Results: distance to the site's neighbours, maximum atomic spin moment and change in volume per atom of vanadium-doped crystals

This section reports the distance to the site's neighbours, maximum atomic spin moment and change in volume per atom of 12 vanadium-doped crystals. The values were calculated with the unnamed plane-wave code, using r2SCAN.

```
crystal  crystal structure                     defect  mean distance to neighbours (Å)  max. spin moment of an atom (μB)  change in volume (%)
SiO2                P3_221  V-doped, cell of 27 atoms                           1.7730                               0.8                 3.559
GeO2                P3_121  V-doped, cell of 27 atoms                           1.7817                               0.8                 1.431
Mg3WN4              Pmn2_1  V-doped, cell of 32 atoms                           1.8100                               0.2                −0.890
IrO2              P4_2/mnm  V-doped, cell of 24 atoms                           1.9411                               1.0                −0.802
SiC            zinc blende  V-doped, cell of 54 atoms                           1.9608                               0.8                 0.664
MgO              rock salt  V-doped, cell of 54 atoms                           2.1399                               2.4                 0.353
ZnS               wurtzite  V-doped, cell of 48 atoms                           2.3965                               2.4                 0.490
CdSiP2               I-42d  V-doped, cell of 40 atoms                           2.4472                               2.3                −0.753
Cu                     fcc  V-doped, cell of 27 atoms                           2.5594                               2.1                 1.451
TiPt3             P6_3/mmc  V-doped, cell of 32 atoms                           2.7737                               1.8                −0.162
MnCrSb2               Pnnm  V-doped, cell of 32 atoms                           2.8383                               3.9                 0.001
Au5Sn                  R32  V-doped, cell of 24 atoms                           2.9234                               2.8                −0.391
```

Of the crystals listed, V-doped SiO2 has the largest change in volume per atom, 3.559 %, and V-doped Mg3WN4 has the smallest change in volume per atom, −0.890 %. No tendency linking the distance to the site's neighbours to the change in volume per atom could be identified from these data. For V-doped GeO2 and V-doped Mg3WN4, the distances to the site's neighbours agree closely (1.7817 Å and 1.8100 Å), while the change in volume per atom is 1.431 % for the first and −0.890 % for the second.